**Volume per atom and shear modulus of crystals that contain molybdenum: calculated values**

The table below lists the volume per atom and shear modulus of 13 crystals that contain molybdenum, as they were calculated with PBEsol in VASP 6.6.1. The mean atomic mass was not a result of the calculations. It followed directly from the formula.

| crystal | structure | volume per atom (Å³) | shear modulus (GPa) | mean atomic mass (u) |
|---|---|---|---|---|
| CaMoO4 | I4_1/amd | 14.8 | 28 | 33.34 |
| InMo3 | Fm-3m | 16.4 | 41 | 100.67 |
| Li5MoP2N | P4/mmm | 12.3 | 57 | 22.96 |
| WMoO6 | Amm2 | 14.0 | 64 | 46.97 |
| PtMo3 | Pm-3n | 15.2 | 96 | 120.73 |
| Ga2Mo3 | P4/mbm | 14.9 | 100 | 85.46 |
| HfNbMo2N4 | P3m1 | 10.3 | 148 | 64.92 |
| NbMoN2 | P-6m2 | 10.3 | 157 | 54.22 |
| Zr2Mo3N5 | P-6m2 | 10.7 | 165 | 54.03 |
| Al2MoO6 | P-31m | 9.3 | 167 | 27.32 |
| WMoC | I-4m2 | 12.2 | 190 | 97.27 |
| WMoB2 | I-4m2 | 10.2 | 217 | 75.35 |
| TiMoN2 | Pmm2 | 9.6 | 248 | 42.96 |

Among the crystals of the table, TiMoN2 had the highest shear modulus, at 248 GPa, and CaMoO4 the lowest, at 28 GPa. Crystals with a larger volume per atom tended to have a lower shear modulus. This did not hold for Ga2Mo3 and Li5MoP2N. The volume per atom of Ga2Mo3 was larger (14.9 Å³ against 12.3 Å³), while its shear modulus was higher (100 GPa against 57 GPa). A further exception was WMoC. Its volume per atom (12.2 Å³) was larger than that of HfNbMo2N4 (10.3 Å³), yet its shear modulus (190 GPa) was higher than the 148 GPa found for HfNbMo2N4. The volume per atom of Li5MoP2N, 12.3 Å³, lay close to that of WMoC, 12.2 Å³. Their shear modulus, on the other hand, was clearly different: 57 GPa against 190 GPa.